The table below lists the densities of 7 crystals that contain cobalt, calculated with SevenNet-l3i5 in SevenNet. Mean atomic masses are included for reference. They follow from the formula and are not outputs of the calculations.

```
crystal            density (g/cm³)  mean atomic mass (u)
CoOsSb4 (P2/m)                 9.6                122.70
CoNiCu2 (Pmm2)                 8.9                 61.18
Co3PtSi4 (R3)                  8.5                 60.53
Mn2FeCoB4 (Pm)                 6.9                 33.49
Al4CoNiAg2 (I4mm)              6.6                 55.16
VCoSi (Pnma)                   6.3                 45.99
Al6CoRu3 (P3m1)                5.7                 52.40
```

No crystal in the table exceeds the density of CoOsSb4, which is 9.6 g/cm³, and none falls below that of Al6CoRu3, which is 5.7 g/cm³. A higher mean atomic mass mostly goes together with a higher density in this table.

Not every pair follows the trend, however. Al6CoRu3 has a higher mean atomic mass than Mn2FeCoB4, with 52.40 u compared with 33.49 u, but its density of 5.7 g/cm³ is lower than the 6.9 g/cm³ of Mn2FeCoB4. Although the atoms of Al6CoRu3 are heavier, it is the less dense of the two because they occupy more space, with a volume per atom of 15.15 Å³ against 8.07 Å³ for Mn2FeCoB4.